## Worked example: the density and mean nearest-neighbour distance of crystals of space group P3m1

For 8 crystals of space group P3m1, the density and mean nearest-neighbour distance were computed with PBEsol. The program used was GPAW 26.7.0. The table summarises the results. Unlike the other columns, the mean atomic mass does not come from the calculations but from the formula of each crystal.

| crystal | density (g/cm³) | mean nearest-neighbour distance (Å) | mean atomic mass (u) |
|---|---|---|---|
| NbSi7C8 | 3.70 | 1.90 | 24.1 |
| GaAlN2 | 4.62 | 1.92 | 31.2 |
| Al2BSb2As | 4.46 | 2.42 | 63.9 |
| Y4AlGaAs6 | 4.26 | 2.63 | 75.2 |
| KAlTe2 | 3.50 | 2.72 | 80.3 |
| Hf3TiAl2C2 | 8.73 | 2.39 | 82.7 |
| CdPbS2 | 5.51 | 2.59 | 95.9 |
| Bi4P2Te5Se | 7.75 | 2.92 | 134.6 |

Among these crystals, the mean nearest-neighbour distance is largest for Bi4P2Te5Se and smallest for NbSi7C8, with values of 2.92 Å and 1.90 Å respectively. In most cases, a crystal whose mean nearest-neighbour distance is larger also has a mean atomic mass that is higher. The tendency does not hold for every pair. Compare Y4AlGaAs6 and Hf3TiAl2C2: Y4AlGaAs6 has the larger mean nearest-neighbour distance (2.63 Å against 2.39 Å), while its mean atomic mass is lower (75.2 u against 82.7 u). These results do not settle whether each crystal can be made in practice. Some of the crystals considered here exist only on paper.